The table below lists the effective hole mass and electron affinity of 8 sheets that contain iodine, calculated with r2SCAN+D3(BJ) in GPAW 26.7.0.

| crystal | form | hole mass (mₑ) | electron affinity (eV) |
|---|---|---|---|
| MgI2 | single layer | 0.6 | 2.418 |
| CuI | 5 layers | 0.5 | 2.636 |
| PbI2 | single layer | 1.2 | 3.683 |
| CdI2 | 4 layers | 0.8 | 3.821 |
| BiI3 | single layer | 1.5 | 3.835 |
| SbI3 | single layer | 1.4 | 3.866 |
| MgZnI4 | 2 layers | 0.5 | 4.058 |
| HgI2 | 3 layers | 0.6 | 4.523 |

The effective hole mass does not follow the electron affinity in any clear way here. Of all entries, MgI2 has the smallest electron affinity at 2.418 eV, and HgI2 the largest at 4.523 eV. A similar electron affinity does not mean a similar effective hole mass here: CdI2 and SbI3 have electron affinities of 3.821 eV and 3.866 eV, but effective hole masses of 0.8 mₑ and 1.4 mₑ.